Change in volume per atom, maximum gap near the Fermi level and distance to the site's neighbours across point defects in crystals that contain silicon

The table we put together listed the change in volume per atom, maximum gap near the Fermi level and distance to the site's neighbours of 9 point defects in crystals that contain silicon, all calculated with GFN1-xTB in tblite.

```
crystal	crystal structure	defect	change in volume (%)	max. gap near the Fermi level (eV)	mean distance to neighbours (Å)
SiC7	P-42m	B-doped, −1% biaxial strain in the (001) plane, cell of 32 atoms	-2.62	4.978	1.611
SiC	I-4m2	B-doped, −1.2% biaxial strain in the (001) plane, cell of 32 atoms	-1.59	1.736	1.743
SiGe2	F222	12.5% As, −1% biaxial strain in the (110) plane	-0.46	0.209	2.455
Si4SnC5	P3m1	6.67% N	-0.46	1.792	1.938
Si4PbC5	I-4	5% N	-0.36	2.232	1.975
Si8GeSn	R3m	Bi-doped, cell of 40 atoms	0.31	0.272	2.655
SiGe	wurtzite	Al-doped, cell of 36 atoms	0.53	0.381	2.508
Si5SnC6	Cm	Bi-doped, cell of 48 atoms	0.73	1.954	2.196
Si7SnC8	F-43m	12.5% As	8.17	0.539	2.301
```

Si7SnC8 with 12.5% As stood out with the largest change in volume per atom of the set, 8.17 %, and B-doped SiC7 with the smallest change in volume per atom, -2.62 %. As a tendency rather than a strict rule, the crystals with the larger distances to the site's neighbours also had the larger changes in volume per atom. Bi-doped Si8GeSn and Si7SnC8 with 12.5% As were among the cases that broke the trend. With 2.655 Å, Bi-doped Si8GeSn had a distance to the site's neighbours that was larger than the 2.301 Å of Si7SnC8 with 12.5% As, and still its change in volume per atom of 0.31 % was smaller than the 8.17 % of Si7SnC8 with 12.5% As. Likewise, when we put SiGe2 with 12.5% As next to Bi-doped Si5SnC6, SiGe2 with 12.5% As had the larger distance to the site's neighbours at 2.455 Å compared with 2.196 Å, but for change in volume per atom it was the other way round from what the trend suggested, with -0.46 % for SiGe2 with 12.5% As being smaller than 0.73 % for Bi-doped Si5SnC6. When we split the table, the 4 crystals that contain tin averaged a change in volume per atom of 2.19 % and the rest one of -0.90 %.